**Computed effective electron mass and minimum direct gap for a set of crystals that contain titanium**

For 10 crystals that contain titanium, the effective electron mass and minimum direct gap were computed with PBE+U. The program used was VASP. The table summarises the results. These calculations start from crystal structures that had been relaxed with PBEsol. The column of mean atomic masses requires no calculation of this kind, since it is determined by the formula alone.

```json
[
  {"crystal": "BaNaTiBiO6", "structure": "F-43m", "mean atomic mass (u)": 51.3, "electron mass (mₑ)": 0.355, "minimum direct gap (eV)": 0.780},
  {"crystal": "Mg2HfTiO6", "structure": "P4/mmm", "mean atomic mass (u)": 37.1, "electron mass (mₑ)": 0.272, "minimum direct gap (eV)": 1.180},
  {"crystal": "ZrTiPb2O6", "structure": "P4/mcc", "mean atomic mass (u)": 64.9, "electron mass (mₑ)": 0.293, "minimum direct gap (eV)": 2.192},
  {"crystal": "HfTiPb2O6", "structure": "P4/mmm", "mean atomic mass (u)": 73.7, "electron mass (mₑ)": 0.272, "minimum direct gap (eV)": 2.340},
  {"crystal": "Ti2GePbO6", "structure": "P4/mmm", "mean atomic mass (u)": 47.2, "electron mass (mₑ)": 0.282, "minimum direct gap (eV)": 2.367},
  {"crystal": "KYTi2O6", "structure": "I-42m", "mean atomic mass (u)": 32.0, "electron mass (mₑ)": 1.506, "minimum direct gap (eV)": 2.655},
  {"crystal": "TiSiSn2O8", "structure": "P3m1", "mean atomic mass (u)": 36.8, "electron mass (mₑ)": 0.768, "minimum direct gap (eV)": 3.061},
  {"crystal": "TiCdH2O4", "structure": "Pm", "mean atomic mass (u)": 28.3, "electron mass (mₑ)": 1.287, "minimum direct gap (eV)": 3.067},
  {"crystal": "Ca3Ti2SnO9", "structure": "Cmmm", "mean atomic mass (u)": 31.9, "electron mass (mₑ)": 1.253, "minimum direct gap (eV)": 3.287},
  {"crystal": "Zr2HfTiO8", "structure": "Pm", "mean atomic mass (u)": 44.7, "electron mass (mₑ)": 1.157, "minimum direct gap (eV)": 3.802}
]
```

Among these crystals, the minimum direct gap is largest for Zr2HfTiO8 and smallest for BaNaTiBiO6, with values of 3.802 eV and 0.780 eV respectively. In most cases, a crystal whose effective electron mass is larger also has a minimum direct gap that is larger. Not every crystal fits this picture. For BaNaTiBiO6 the effective electron mass is 0.355 mₑ, which is larger than the 0.272 mₑ of HfTiPb2O6, but for HfTiPb2O6 the minimum direct gap is 2.340 eV, and that of BaNaTiBiO6, 0.780 eV, is smaller.